This table summarizes calculated values of volume per atom, elastic constant C44, shear modulus and elastic constant C33 for 10 crystals that contain scandium. Each value comes from MACE-MPA-0, as implemented in MACE 0.3.16.

| crystal | volume per atom (Å³) | C44 (GPa) | shear modulus (GPa) | C33 (GPa) |
|---|---|---|---|---|
| Sc3CuTe2S3 (P-62m) | 33.20 | 2.96 | 4 | 41.3 |
| Sc2AlInS6 (R3) | 20.59 | 32.81 | 32 | 122.3 |
| Sc2CuO4 (I4/mmm) | 10.92 | 2.31 | 42 | 238.2 |
| Sc2ZnGeO6 (P-6m2) | 11.71 | 62.55 | 42 | 135.8 |
| YScAs2 (P4/mmm) | 22.97 | 40.40 | 51 | 179.7 |
| ScAlIn2O6 (P-6m2) | 12.27 | 81.12 | 69 | 257.1 |
| Y2ScAlO6 (R-3) | 11.69 | 58.97 | 75 | 235.5 |
| ScHf4AlN2 (P-6m2) | 16.53 | 67.14 | 79 | 232.3 |
| Y2ScAlO6 (P4/mmm) | 11.63 | 87.53 | 105 | 339.8 |
| ScTaNO (P-6m2) | 10.80 | 129.45 | 146 | 518.5 |

Of all entries, Sc3CuTe2S3 shows the largest volume per atom and ScTaNO the smallest. In most cases, a crystal with a higher elastic constant C33 than another has a smaller volume per atom. An example of an exception is provided by ScAlIn2O6 and Y2ScAlO6 (R-3). The elastic constant C33 is higher for ScAlIn2O6 (257.1 GPa) than for Y2ScAlO6 (R-3) (235.5 GPa), but the volume per atom is larger for ScAlIn2O6, at 12.27 Å³ against 11.69 Å³. ScHf4AlN2 and Sc2ZnGeO6 form one more exception. The elastic constant C33 is higher for ScHf4AlN2 (232.3 GPa) than for Sc2ZnGeO6 (135.8 GPa), whereas the volume per atom of ScHf4AlN2 is larger, with 16.53 Å³ against 11.71 Å³ for Sc2ZnGeO6.